Selected crystals of space group R3m: calculated minimum direct gap, density and volume per atom

The table lists the minimum direct gap, density and volume per atom of 15 crystals of space group R3m, calculated with LDA in CP2K. Mean atomic mass: computed from the formula, independent of the calculations.

| crystal | minimum direct gap (eV) | density (g/cm³) | mean atomic mass (u) | volume per atom (Å³) |
|---|---|---|---|---|
| ZrGe2SnO6 | 2.70 | 5.6 | 45.12 | 13.495 |
| ZnS | 2.09 | 4.3 | 48.72 | 18.708 |
| YSc2In2N5 | 1.63 | 6.6 | 47.85 | 12.068 |
| AlBP2 | 1.60 | 2.7 | 24.93 | 15.492 |
| MgCdSeS | 1.43 | 4.1 | 61.94 | 25.040 |
| GaAl3As4 | 1.24 | 4.2 | 56.29 | 22.297 |
| MgZn3O4 | 1.01 | 5.1 | 35.56 | 11.564 |
| ZnCdTe2 | 0.78 | 5.9 | 108.25 | 30.365 |
| Al4Sb2AsP | 0.56 | 3.9 | 57.17 | 24.631 |
| Ga4TeSe2S | 0.55 | 5.1 | 74.56 | 24.160 |
| Al5Sb4As | 0.54 | 4.3 | 69.69 | 27.144 |
| Si3Sn | 0.53 | 3.7 | 50.74 | 22.589 |
| ScSb3Te2Se4 | 0.48 | 6.1 | 98.13 | 26.756 |
| AlSbTeSe2 | 0.47 | 5.8 | 86.86 | 24.970 |
| ScBi2SbSe6 | 0.35 | 6.8 | 105.85 | 25.785 |

ZnCdTe2 has the largest volume per atom in the table, 30.365 Å³. The smallest is that of MgZn3O4, 11.564 Å³. A larger volume per atom mostly goes with a higher mean atomic mass in these crystals. The trend does not hold for AlBP2 relative to YSc2In2N5: volume per atom 15.492 Å³ against 12.068 Å³, mean atomic mass 24.93 u against 47.85 u. The crystal with the larger volume per atom thus has the lower mean atomic mass.